Listed here are 8 films with (0001) faces with their work function and density of states near the Fermi level. The values were calculated with RPBE, using PySCF. Before these calculations, the structures were relaxed with PBEsol.

```
crystal     crystal structure                    film  work function (eV)  DOS within 0.2 eV of the Fermi level (states/eV per atom)
CoPd(0001)                  –  8 Å, Pd at the surface                 4.7                                                      1.001
Rh(0001)                    –  9 Å, Rh at the surface                 5.2                                                      1.928
RhIr(0001)                  –  9 Å, Ir at the surface                 2.5                                                      1.529
CoCu(0001)                  –  8 Å, Cu at the surface                 4.7                                                      0.505
FeCo(0001)                  –  8 Å, Fe at the surface                 4.2                                                      1.060
Co(0001)                    –  8 Å, Co at the surface                 4.3                                                      0.699
Ag(0001)                  hcp                   9.4 Å                 4.2                                                      0.291
Cu(0001)             P6_3/mmc                  10.3 Å                 4.7                                                      0.329
```

Across the table, the work function does not follow the density of states near the Fermi level in any evident way. The work function ranges from 2.5 eV for RhIr(0001) to 5.2 eV for Rh(0001).